Crystals that contain sulfur, calculated birefringence and formation energy

Set: 10 crystals that contain sulfur. Quantities: birefringence and formation energy. Source: r2SCAN calculations in the unnamed code.

```
crystal            birefringence, extraordinary less ordinary index  formation energy (eV/atom)
AlGaS5 (I-4)                                                 -0.638                      -0.593
Mg2ZnHgS4 (I-42m)                                            -0.079                      -1.133
TaCu3S4 (P-43m)                                               0.000                      -0.741
Be4S3O (P-43m)                                                0.000                      -1.476
Mg3ZnS4 (P-43m)                                               0.000                      -1.486
Mg2SeS (I-42d)                                                0.001                      -1.562
MgS (P6_3mc)                                                  0.005                      -1.666
ZnS (P3m1)                                                    0.007                      -0.997
LiBS2 (I-42d)                                                 0.014                      -0.938
K2NaSbS4 (I-42m)                                              0.020                      -1.050
```

Top of the range in formation energy: AlGaS5, -0.593 eV/atom. Bottom: MgS, -1.666 eV/atom. Plotted against the formation energy, the birefringence shows no clear pattern. Mean formation energy: -1.462 eV/atom for the 4 crystals that contain magnesium, -0.966 eV/atom for the others.